Calculated values of mean nearest-neighbour distance and electron–phonon coupling constant for 8 crystals of space group Fm-3m are collected in the table. The calculations used PBEsol in the unnamed code.

| crystal | mean nearest-neighbour distance (Å) | electron–phonon coupling λ |
|---|---|---|
| Ta3W | 2.8084 | 0.593 |
| TaMo3 | 2.7383 | 0.326 |
| AlPd7 | 2.7309 | 0.280 |
| AlRh7 | 2.6705 | 0.362 |
| InCu7 | 2.6062 | 0.193 |
| Cu7Au | 2.5802 | 0.139 |
| Cu7Rh | 2.5469 | 0.143 |
| GaCu7 | 2.5462 | 0.180 |

Of the crystals in the table, Ta3W has the largest mean nearest-neighbour distance, 2.8084 Å, and GaCu7 the smallest mean nearest-neighbour distance, 2.5462 Å. Crystals with a larger electron–phonon coupling constant mostly have a larger mean nearest-neighbour distance as well, though not without exceptions. Against the trend, the mean nearest-neighbour distance of GaCu7 (2.5462 Å) is smaller than that of Cu7Au (2.5802 Å), even though the electron–phonon coupling constant of GaCu7 is larger, 0.180 against 0.139.